Crystals that contain tin: mean nearest-neighbour distance and density

Below you'll find mean nearest-neighbour distance and density for 17 crystals that contain tin. These are calculated values. I used SIESTA 5.4.2 with RPBE. The mean atomic mass is not a result of the runs. It comes from the formula.

```
crystal            mean atomic mass (u)  mean nearest-neighbour distance (Å)  density (g/cm³)
Sn4PbTe5 (I4/mmm)                132.00                                 3.25              6.3
HfNi2SnO6 (R3)                    51.06                                 2.08              7.1
Ni3RuSn4 (R3)                     94.00                                 2.69              9.0
GeSn3C2 (I-4m2)                   75.46                                 2.36              5.9
Si3Sn (P-3m1)                     50.74                                 2.45              3.4
Si4Sn (R-3m)                      46.21                                 2.43              3.2
MgSnAs2 (R3m)                     73.21                                 2.66              4.0
Ni3PtSn4 (R3m)                   105.75                                 2.69              9.5
MnCu2SnS4 (I-4)                   53.62                                 2.40              4.1
Sn2O (CdI2 type)                  84.47                                 2.55              6.7
GeSn (Pmma)                       95.67                                 2.69              5.0
HfSiSnO6 (P2)                     46.81                                 1.79              3.8
SnGeSiC (P3m1)                    57.86                                 2.14              4.9
CuAg2Sn (P3m1)                    99.50                                 2.84              8.4
WSnO5 (Pm)                        54.65                                 1.93              6.4
Si2GeSnO8 (Pmmm)                  31.29                                 1.87              5.2
Cu9Ag3Sn4 (Pm)                    85.65                                 2.72              8.6
```

Of all these crystals, Sn4PbTe5 has the largest mean nearest-neighbour distance and HfSiSnO6 the smallest. The values are 3.25 Å and 1.79 Å. Mean atomic mass and mean nearest-neighbour distance tend to go together. Where the mean atomic mass is higher, the mean nearest-neighbour distance is usually larger too. The trend breaks for WSnO5 and Si4Sn. Their mean atomic masses are 54.65 u and 46.21 u, their mean nearest-neighbour distances 1.93 Å and 2.43 Å. So WSnO5 has the higher mean atomic mass but a smaller mean nearest-neighbour distance. A similar mean atomic mass doesn't mean a similar mean nearest-neighbour distance. Si4Sn has 46.21 u and HfSiSnO6 has 46.81 u, yet their mean nearest-neighbour distances are 2.43 Å and 1.79 Å.